Here we turn to 7 point defects in crystals that contain oxygen. Their substitution energy and gap between filled and empty levels, as listed in the table, come from calculations with PBEsol performed in the unnamed plane-wave code.

```
crystal    crystal structure                      defect  substitution energy (eV)  gap between filled and empty levels (eV)
LiNbO3                   R3c  Ag-doped, cell of 40 atoms                     4.131                                       2.4
VTlO3                   Pbcm   N-doped, cell of 40 atoms                     4.785                                       0.4
BaO                NiAs type  Rb-doped, cell of 36 atoms                     3.608                                       0.0
TiZnO3                   R3c  In-doped, cell of 40 atoms                     1.199                                       0.0
ZrHfSi2O8              I-4m2  Ge-doped, cell of 48 atoms                     3.760                                       4.7
InGaZnO4                 R3m  Cd-doped, cell of 28 atoms                     3.875                                       0.0
Sr3Ti2O7              I4/mmm  Zr-doped, cell of 48 atoms                     0.007                                       1.9
```

Across these crystals, substitution energy and gap between filled and empty levels appear to vary independently of one another.